For 6 crystals of space group F222 I computed the lattice parameter b and lattice parameter a using optB86b-vdW as implemented in VASP 6.6.1. The values are collected below.

\begin{tabular}{lrr}
\hline
crystal & b (Å) & a (Å) \\
\hline
ZrHfSi4 & 8.649 & 5.08 \\
ZrTiSi4 & 8.490 & 4.96 \\
HfTiSi4 & 8.458 & 4.93 \\
HfTaSi4 & 8.473 & 4.93 \\
TiTaSi4 & 8.314 & 4.81 \\
TiWSi4 & 8.291 & 4.68 \\
\hline
\end{tabular}

- ZrHfSi4 has the largest lattice parameter a in the table, 5.08 Å, and TiWSi4 the smallest, 4.68 Å.
- As a rule, a larger lattice parameter a goes with a larger lattice parameter b in this table.
- Mean lattice parameter a: 4.98 Å over the 3 crystals that contain hafnium, 4.82 Å over the rest.